# Films with (100) faces compared by ionisation energy and band gap

The table lists 10 films with (100) faces with their ionisation energy and band gap. All values come from PBE calculations run in CP2K. One point on the geometry. The structures come from an earlier relaxation with PBEsol.

```
crystal	crystal structure	film	ionisation energy (eV)	band gap (eV)
TaAlO4(100)	C2/m	5.8 Å	7.675	4.430
HfO2(100)	P4_2/nmc	10.7 Å	5.746	3.882
AlBN2(100)	Pmn2_1	12.7 Å	5.086	2.886
Sc2GeTe2Se2(100)	Imm2	11.2 Å	4.628	0.444
Cd2PbS3(100)	Imm2	8.4 Å	4.999	1.777
Zn5Te4Se(100)	I-4	14.2 Å	5.179	1.239
Al3Ga2Sb5(100)	C2	14.5 Å	4.512	0.388
ZrO2(100)	P4_2/nmc	3.6 Å	6.242	3.599
Ga5SbAs4(100)	Imm2	4.1 Å	4.977	1.400
SiGe2Sn(100)	Pmn2_1	4.1 Å, H-capped	4.944	1.905
```

Now compare the ionisation energy with the band gap. Crystals whose ionisation energy is higher mostly have a larger band gap too. This is a tendency, not a strict rule. Not every pair follows this. For Zn5Te4Se(100), the ionisation energy is 5.179 eV, above the 4.944 eV of SiGe2Sn(100). But the band gap of Zn5Te4Se(100) is 1.239 eV, which is smaller than the 1.905 eV of SiGe2Sn(100). In the table, TaAlO4(100) has the highest ionisation energy. That value is 7.675 eV. At the other end sits Al3Ga2Sb5(100), with 4.512 eV.